**Results for elemental crystals: Fermi velocity and density of states near the Fermi level**

This table covers 9 elemental crystals. For each of them it gives the Fermi velocity and density of states near the Fermi level. The values come from revPBE calculations run in PySCF. Before these calculations, all structures were relaxed with PBE.

| crystal | structure | mean Fermi velocity (×10⁵ m/s) | DOS within 0.2 eV of the Fermi level (states/eV per atom) |
|---|---|---|---|
| Ag | fcc | 14.1 | 0.27 |
| Au | bcc | 14.0 | 0.29 |
| Cu | hcp | 9.9 | 0.32 |
| Ta | bcc | 5.9 | 1.34 |
| Ta | fcc | 5.6 | 1.20 |
| Nb | bcc | 5.6 | 1.54 |
| Ta | hcp | 4.7 | 1.29 |
| Lu | hcp | 2.9 | 1.74 |
| Pd | fcc | 2.7 | 2.24 |

Where the Fermi velocity is higher, the density of states near the Fermi level is mostly lower. Compare Ta (bcc) with Ta (fcc). Ta (bcc) has the higher Fermi velocity of the two, 5.9 ×10⁵ m/s against 5.6 ×10⁵ m/s. Its density of states near the Fermi level is still higher, 1.34 states/eV per atom against 1.20 states/eV per atom. This pair is an exception. No crystal in the table exceeds the density of states near the Fermi level of Pd, which is 2.24 states/eV per atom. None falls below that of Ag, which is 0.27 states/eV per atom.